Crystals of two elements: Fermi velocity, density of states near the Fermi level and net spin moment per atom

The Fermi velocity, density of states near the Fermi level and net spin moment per atom of 8 crystals of two elements are shown below. They were computed with FLEUR at the PW91 level. The crystal structures had been relaxed with PBEsol before these calculations.

```
crystal	mean Fermi velocity (×10⁵ m/s)	DOS within 0.2 eV of the Fermi level (states/eV per atom)	net moment per atom (μB)
CoAg3 (Cmmm)	4.4	0.733	0.420
FeNi (R-3m)	3.5	0.885	1.569
Fe3Pd (Cmmm)	2.5	1.017	2.073
CoMo (WC type)	3.6	1.091	0.203
Co2W (P-3m1)	2.8	1.341	0.754
Fe3Ni (Cu3Au type)	2.6	1.381	1.456
CoOs (CsCl type)	3.1	1.613	0.715
SmY (NiAs type)	0.8	3.921	3.307
```

The table shows a tendency. The higher the Fermi velocity, the smaller the net spin moment per atom, in most cases. FeNi and Co2W are an exception. FeNi has the higher Fermi velocity (3.5 ×10⁵ m/s against 2.8 ×10⁵ m/s). Yet its net spin moment per atom is larger, at 1.569 μB against 0.754 μB. SmY has the largest net spin moment per atom in the table (3.307 μB). The smallest belongs to CoMo (0.203 μB).